The table lists the outward shift of the neighbours and maximum shift of a host atom of 6 point defects in crystals that contain iridium, calculated with LDA in the unnamed code.

```
crystal     crystal structure                                               defect  mean outward shift of neighbours (Å)  max. shift of a host atom (Å)
Nb2PtIrMo4                 Pm    Mo-on-Nb antisite (site 2 of 2), cell of 32 atoms                                 -0.02                            0.1
Mn3Ir                P6_3/mmc                  Ir-on-Mn antisite, cell of 24 atoms                                  0.04                            0.1
CeIr2Si2               P4/nmm           Si vacancy (4-fold site), cell of 29 atoms                                 -0.18                            0.2
YIr2Si2                I4/mmm                  Si-on-Ir antisite, cell of 25 atoms                                  0.06                            0.1
TiIrO4                   Cmmm  O vacancy (next to 1 Ir and 2 Ti), cell of 23 atoms                                 -0.05                            0.5
Ba2IrO4                I4/mmm           O vacancy (next to 2 Ir), cell of 34 atoms                                 -0.15                            0.2
```

Crystals with a larger outward shift of the neighbours tend to have a smaller maximum shift of a host atom. The O vacancy in TiIrO4 departs from this trend. Its outward shift of the neighbours is larger than that of the Si vacancy in CeIr2Si2 (-0.05 Å against -0.18 Å), yet its maximum shift of a host atom is larger (0.5 Å against 0.2 Å).